Table of mean nearest-neighbour distance and density of states near the Fermi level for crystals that contain indium

Below are mean nearest-neighbour distance and density of states near the Fermi level of 11 crystals that contain indium. All values were calculated in VASP with PBEsol.

| crystal | structure | mean nearest-neighbour distance (Å) | DOS within 0.2 eV of the Fermi level (states/eV per atom) |
|---|---|---|---|
| Ti3Mn3InP | Amm2 | 2.49 | 0.72 |
| HfIn | Pnma | 2.83 | 0.60 |
| SrIn3 | P6_3/mmc | 3.19 | 0.60 |
| InSbTe2S | R3m | 2.85 | 0.54 |
| InPd2Ge | C222 | 2.61 | 0.49 |
| InSbAsP | Pmm2 | 2.71 | 0.30 |
| In6Ni3Ag | P3m1 | 2.62 | 0.26 |
| In2TeO2 | I4/mmm | 2.41 | 0.20 |
| AlIn3SbN3 | Pm | 2.04 | 0.16 |
| ScGa2InN4 | Cmmm | 2.20 | 0.09 |
| Al2In2PN3 | Pmm2 | 2.05 | 0.08 |

- Mean nearest-neighbour distance and density of states near the Fermi level tend to rise together.
- InSbTe2S is an exception: its mean nearest-neighbour distance is larger than that of Ti3Mn3InP (2.85 Å against 2.49 Å), yet its density of states near the Fermi level is lower (0.54 states/eV per atom against 0.72 states/eV per atom).
- The largest mean nearest-neighbour distance belongs to SrIn3, at 3.19 Å. The smallest mean nearest-neighbour distance belongs to AlIn3SbN3, at 2.04 Å.